Calculations with LDA in Quantum ESPRESSO provide the band gaps of the 9 crystals of space group C2 that contain oxygen shown in the table below. The geometries were not optimised in this step, having previously been relaxed with PBE. The column of mean atomic mass is obtained from the formula of each crystal rather than from the calculations. Calculations of this kind do not establish whether all of these crystals can be made, and some of them exist only on paper.

| crystal | mean atomic mass (u) | band gap (eV) |
|---|---|---|
| SiO2 | 20.03 | 5.5 |
| ScInSi2O7 | 29.81 | 3.3 |
| Sc2TaNbO8 | 40.98 | 3.3 |
| Si2GeSnO8 | 31.29 | 3.2 |
| SrZrAl6O12 | 26.64 | 3.1 |
| MgSc4HfIn2O12 | 40.21 | 2.6 |
| Li4Cd2SiGeO8 | 30.08 | 2.5 |
| MgSc3HfIn3O12 | 43.71 | 2.4 |
| MgHfIn6O12 | 54.19 | 1.0 |

At the extremes of the table are SiO2, whose band gap of 5.5 eV is the largest band gap listed, and MgHfIn6O12, whose band gap of 1.0 eV is the smallest band gap. As a rule, though with some exceptions, the crystals with a larger band gap are those with a lower mean atomic mass.

Sc2TaNbO8 departs from this trend. Its band gap is larger than that of Li4Cd2SiGeO8 (3.3 eV against 2.5 eV), yet its mean atomic mass is higher (40.98 u against 30.08 u). Of the crystals in the table, 3 contain magnesium. Their mean band gap is 2.0 eV, while that of the remaining crystals is 3.5 eV.